## Films that contain aluminium: density of states near the Fermi level, mean nearest-neighbour distance and surface energy

The table lists the density of states near the Fermi level, mean nearest-neighbour distance and surface energy of 9 films that contain aluminium. All values were calculated with PBEsol in the unnamed plane-wave code.

```
crystal         crystal structure    film  DOS within 0.2 eV of the Fermi level (states/eV per atom)  mean nearest-neighbour distance (Å)  surface energy (J/m²)
Zn2Al7(10-10)               P-31m  12.7 Å                                                      0.453                                2.743                    1.1
Y2Al3SiSn(010)                 Cm   4.1 Å                                                      0.646                                2.712                    1.2
TiAl4Mo(001)                 C2/m   6.0 Å                                                      0.654                                2.664                    1.9
Al2CoIr(110)              Heusler   4.1 Å                                                      1.191                                2.514                    2.4
Al2NiRu(110)               P4/mmm  12.6 Å                                                      0.478                                2.491                    2.2
Zr2AlC(10-10)            P6_3/mmc  14.2 Å                                                      0.527                                2.409                    2.4
Hf6Al2CN(110)                C2/m   9.5 Å                                                      0.860                                2.303                    2.5
V2AlC(10-10)             P6_3/mmc  12.5 Å                                                      0.717                                2.155                    3.4
AlWO4(010)                 P2_1/c   6.8 Å                                                      0.408                                1.847                    1.1
```

In most cases, the crystal with the higher density of states near the Fermi level also has the higher surface energy. Y2Al3SiSn(010) and Al2NiRu(110) form an exception. Y2Al3SiSn(010) has the higher density of states near the Fermi level of the two, with 0.646 states/eV per atom against 0.478 states/eV per atom. Its surface energy, however, is lower, with 1.2 J/m² against 2.2 J/m². The mean surface energy is 2.8 J/m² for the 3 crystals that contain carbon. It is 1.6 J/m² for all other crystals.